Calculations with PET-OMat-S in UPET 0.3.1 gave the Young's modulus and Debye temperature listed here. The table holds 16 crystals that contain cobalt.

| crystal | Young's modulus (GPa) | elastic Debye temperature (K) |
|---|---|---|
| CrCoSb4 (P2/m) | 108 | 287.0 |
| FeCo8Se6S2 (I4/mmm) | 118 | 345.8 |
| Mn2CoCuSb2 (R3m) | 119 | 316.8 |
| Fe2CoNi2 (R3m) | 162 | 397.2 |
| Co2AgRh (P3m1) | 171 | 354.1 |
| Al4Co3Ni (R3) | 179 | 495.0 |
| Co5Cu3 (P-6m2) | 191 | 423.3 |
| Al9Co4Ni2 (R3) | 192 | 550.2 |
| CoRuSiGe (Pm) | 217 | 451.2 |
| TiCoRuW (P4mm) | 217 | 367.6 |
| HfInFeCo (F-43m) | 225 | 378.0 |
| CoRh (P4/mmm) | 225 | 459.5 |
| CoIr3Si4 (Pm) | 245 | 400.9 |
| TaCo6Mo (P4/mmm) | 306 | 479.1 |
| FeCoB (Cm) | 317 | 636.6 |
| Co2RhRu2 (R3m) | 333 | 494.6 |

Sort the crystals by Debye temperature. The Young's modulus then mostly rises along the list. So a higher Debye temperature tends to go with a higher Young's modulus. Compare Al4Co3Ni with CoIr3Si4. Al4Co3Ni has the higher Debye temperature: 495.0 K against 400.9 K. Its Young's modulus is lower, though: 179 GPa against 245 GPa. Compare Al4Co3Ni and Co2RhRu2. The Debye temperature is almost equal (495.0 K, 494.6 K). The Young's modulus is not (179 GPa, 333 GPa). The Young's modulus ranges from 108 GPa for CrCoSb4 to 333 GPa for Co2RhRu2.